Computed transverse speed of sound, volume per atom, elastic constant C12 and elastic constant C11 across crystals of space group I4_1md

Calculated with PBEsol in GPAW, the transverse speed of sound, volume per atom, elastic constant C12 and elastic constant C11 of 6 crystals of space group I4_1md are collected in the table below.

```
crystal  transverse speed of sound (km/s)  volume per atom (Å³)  C12 (GPa)  C11 (GPa)
TiS                                  4.94                14.312      104.4      307.2
WP                                   3.15                14.321      207.2      429.5
TaP                                  3.26                15.502      181.8      370.1
VS                                   4.71                12.857      114.0      362.9
TaS                                  2.98                15.039      169.5      355.1
NbS                                  3.92                15.112      152.0      342.9
```

Of all entries, TiS reaches the highest transverse speed of sound (4.94 km/s) and TaS the lowest (2.98 km/s). Crystals with a higher elastic constant C12 mostly have a lower transverse speed of sound. WP and TaS run against this tendency: WP has the higher elastic constant C12 (207.2 GPa against 169.5 GPa), yet its transverse speed of sound is higher, 3.15 km/s against 2.98 km/s. The transverse speed of sound decreases step by step along VS 4.71 km/s, NbS 3.92 km/s, TaS 2.98 km/s, where only one element changes down a group.